Listed below are 9 point defects in crystals that contain sulfur together with their maximum gap near the Fermi level, change in volume per atom and distance to the site's neighbours. These values were obtained from r2SCAN+D4 calculations in the unnamed plane-wave code.

```
crystal       crystal structure                                                                defect  max. gap near the Fermi level (eV)  change in volume (%)  mean distance to neighbours (Å)
Sr2ZnCu2S2O2             I4/mmm                                                                10% Cl                               1.130                   4.6                           3.0009
MgS                   rock salt                                                              12.5% As                               2.123                   2.5                           2.6491
In2SeS2                  I4_1md                                            Po-doped, cell of 40 atoms                               1.895                   2.1                           2.8777
P2S7                        P-1                                            Sb-doped, cell of 36 atoms                               1.132                   1.9                           2.4958
ZnAg2SiS4                    Pc                                            Cd-doped, cell of 32 atoms                               2.178                   1.7                           2.5097
CuBS2                     I-42d                                                                25% Zn                               1.702                   1.2                           2.3005
AgGaS2                    I-42d                                                              6.25% In                               1.549                   0.9                           2.4540
LiAuS                      Fddd                                            Zn-doped, cell of 24 atoms                               1.597                  -0.5                           2.3710
GaS                        R-3m  As-doped, +2.4% biaxial strain in the (0001) plane, cell of 64 atoms                               1.126                  -0.7                           2.4097
```

The distance to the site's neighbours ranges from 2.3005 Å for CuBS2 with 25% Zn to 3.0009 Å for Sr2ZnCu2S2O2 with 10% Cl. The data indicate that change in volume per atom and distance to the site's neighbours tend to increase together. A larger change in volume per atom is mostly accompanied by a larger distance to the site's neighbours. One exception is CuBS2 with 25% Zn, compared with As-doped GaS. Although the change in volume per atom of CuBS2 with 25% Zn is larger (1.2 % against -0.7 %), its distance to the site's neighbours (2.3005 Å) is smaller than that of As-doped GaS (2.4097 Å).